For 9 crystals of three elements, the formation energy, volume per atom and density of states near the Fermi level were calculated in SIESTA 5.4.2 at the PW91 level and are listed below. Mean atomic mass in the table comes from the chemical formula, not from the calculations.

```json
[
  {"crystal": "BeSiN2", "structure": "P-6m2", "mean atomic mass (u)": 16.3, "formation energy (eV/atom)": -0.287, "volume per atom (Å³)": 9.75, "DOS within 0.2 eV of the Fermi level (states/eV per atom)": 0.122},
  {"crystal": "TiTaN2", "structure": "Imm2", "mean atomic mass (u)": 64.2, "formation energy (eV/atom)": -1.539, "volume per atom (Å³)": 10.44, "DOS within 0.2 eV of the Fermi level (states/eV per atom)": 0.681},
  {"crystal": "ZrWN2", "structure": "R-3m", "mean atomic mass (u)": 75.8, "formation energy (eV/atom)": -1.066, "volume per atom (Å³)": 11.19, "DOS within 0.2 eV of the Fermi level (states/eV per atom)": 0.478},
  {"crystal": "ZrRuN2", "structure": "P-6m2", "mean atomic mass (u)": 55.1, "formation energy (eV/atom)": -0.434, "volume per atom (Å³)": 11.27, "DOS within 0.2 eV of the Fermi level (states/eV per atom)": 0.721},
  {"crystal": "Al2CuAg", "structure": "Imm2", "mean atomic mass (u)": 56.3, "formation energy (eV/atom)": -0.068, "volume per atom (Å³)": 15.42, "DOS within 0.2 eV of the Fermi level (states/eV per atom)": 0.253},
  {"crystal": "CuAg5Sn2", "structure": "Pmm2", "mean atomic mass (u)": 105.0, "formation energy (eV/atom)": 0.032, "volume per atom (Å³)": 18.82, "DOS within 0.2 eV of the Fermi level (states/eV per atom)": 0.285},
  {"crystal": "BaPd2As2", "structure": "P4/mmm", "mean atomic mass (u)": 100.0, "formation energy (eV/atom)": -0.786, "volume per atom (Å³)": 22.60, "DOS within 0.2 eV of the Fermi level (states/eV per atom)": 0.387},
  {"crystal": "In2AsP", "structure": "R-3m", "mean atomic mass (u)": 83.9, "formation energy (eV/atom)": -0.038, "volume per atom (Å³)": 23.05, "DOS within 0.2 eV of the Fermi level (states/eV per atom)": 0.578},
  {"crystal": "SiGe2Pb3", "structure": "P3m1", "mean atomic mass (u)": 132.5, "formation energy (eV/atom)": 0.309, "volume per atom (Å³)": 33.27, "DOS within 0.2 eV of the Fermi level (states/eV per atom)": 0.157}
]
```

Where mean atomic mass is higher, volume per atom is usually larger too. Against the tendency, TiTaN2 shows a higher mean atomic mass than ZrRuN2 (64.2 u vs. 55.1 u), while its volume per atom is smaller (10.44 Å³ vs. 11.27 Å³). Of the crystals in the table, 4 contain nitrogen. Their mean volume per atom is 10.66 Å³, compared with 22.63 Å³ for the remainder.